**Calculated Young's modulus and formation energy of crystals of three elements**

The following table gives the calculated Young's modulus and formation energy of 8 crystals of three elements. The calculations were carried out with PET-OMat-S in UPET.

```
crystal    structure  Young's modulus (GPa)  formation energy (eV/atom)
Sn4Te3S        Pm-3m                  51.82                       -0.27
Al2CoNi         Pmm2                 168.15                       -0.36
HfZnPd6       P4/mmm                 145.90                       -0.62
Cu3Au3Sn2         Pm                  39.83                       -0.04
Ta3MoSi4          Pm                 255.89                       -0.39
FeCo2Ni         P4mm                 207.16                       -0.01
Ni2PtRu         R-3m                 272.86                        0.04
ScAl3N4        Pm-3m                 414.86                       -1.29
```

For these crystals, knowledge of the formation energy gives no clear indication of the Young's modulus. The values of the Young's modulus extend from 39.83 GPa, obtained for Cu3Au3Sn2, up to 414.86 GPa, obtained for ScAl3N4.